We calculated the distance to the site's neighbours and change in volume per atom of 10 point defects in crystals that contain indium with PET-OMat-S as implemented in UPET, and the values are collected in the table.

| crystal | crystal structure | defect | mean distance to neighbours (Å) | change in volume (%) |
|---|---|---|---|---|
| Ga2InN3 | P6_3mc | As-doped, cell of 36 atoms | 2.4184 | 4.07 |
| Sc3InN4 | Cmmm | 6.25% C | 2.2818 | 0.75 |
| InP | I-4m2 | Pb-doped, −0.5% biaxial strain in the (001) plane, cell of 32 atoms | 2.6639 | 0.66 |
| Al5InN6 | Cm | O-doped, cell of 36 atoms | 2.0384 | 0.13 |
| Sc3InN | Pm-3m | Pb-doped, cell of 35 atoms | 3.1782 | 0.12 |
| In6As3P2N | P3m1 | 11.1% Ge | 2.6324 | 0.01 |
| In2Ag | I4/mcm | 6.25% Cd | 3.3975 | −0.48 |
| GaIn3O6 | R3 | Zn-doped, cell of 40 atoms | 2.2117 | −0.87 |
| InMo3Te3 | P6_3/m | 8.33% Se | 2.6721 | −0.95 |
| AlIn3O6 | R3 | Ge-doped, cell of 40 atoms | 1.9847 | −0.97 |

The distance to the site's neighbours ranged from 1.9847 Å for Ge-doped AlIn3O6 to 3.3975 Å for In2Ag with 6.25% Cd. In this set of crystals, the change in volume per atom varied without any apparent dependence on the distance to the site's neighbours.